# Comparing crystals that contain manganese by band gap on the k-point mesh and maximum atomic spin moment

In this example, VASP and r2SCAN were used to calculate the band gap on the k-point mesh and maximum atomic spin moment for 8 crystals that contain manganese, and the results are collected in the table below. As a preparation step, all crystal structures were relaxed with PBE+U. A gap below 0.1 eV counts as zero. The column with the mean atomic mass is worked out from the formula and is not an output of the calculations. Remember that some of these crystals exist only on paper, and calculations of this kind do not show whether all of them can be made.

```
crystal               gap on the k-point mesh (eV)  mean atomic mass (u)  max. spin moment of an atom (μB)
Ca2Mn3O8 (C2/m)                               1.76                    29                              2.92
K3Mn2FeF9 (P6_3/mmc)                          1.00                    30                              4.58
SrMn4CrO7 (Cmc2_1)                            0.00                    36                              4.35
Li4Mn3BiO8 (R-3m)                             0.00                    33                              4.19
Na3TaMn2O6 (Fddd)                             2.67                    38                              4.51
MnFeF4 (P-4m2)                                0.86                    31                              4.63
RbMnAgF6 (Imma)                               0.00                    40                              3.34
SrCa2Mn2O6 (I4/mmm)                           0.87                    34                              3.41
```

Within this table, knowing the band gap on the k-point mesh of a crystal does not help to predict its maximum atomic spin moment in any clear way.